For 7 crystals of space group P6_3/mmc that contain nitrogen, the volume per atom and band gap were calculated in Quantum ESPRESSO at the AM05 level and are listed in the table. The mean atomic mass is not a calculated result. It follows from the formula.

\begin{tabular}{lrrr}
\hline
crystal & volume per atom (Å³) & band gap (eV) & mean atomic mass (u) \\
\hline
LaN & 21.1 & 0.25 & 76 \\
YN & 16.8 & 0.63 & 51 \\
Zr2RuN & 14.7 & 0.00 & 74 \\
ScN & 13.2 & 0.36 & 29 \\
TaN & 10.6 & 0.00 & 97 \\
WN & 10.0 & 0.00 & 99 \\
MoN & 9.8 & 0.00 & 55 \\
\hline
\end{tabular}

At the two ends of the volume per atom range are LaN, with 21.1 Å³, and MoN, with 9.8 Å³. The volume per atom mostly follows the band gap. A crystal whose band gap is larger usually also has a larger volume per atom. Compare YN and LaN: the band gap of YN is larger (0.63 eV against 0.25 eV), while its volume per atom of 16.8 Å³ is smaller than the 21.1 Å³ of LaN. Band gaps from AM05 typically underestimate the measured ones.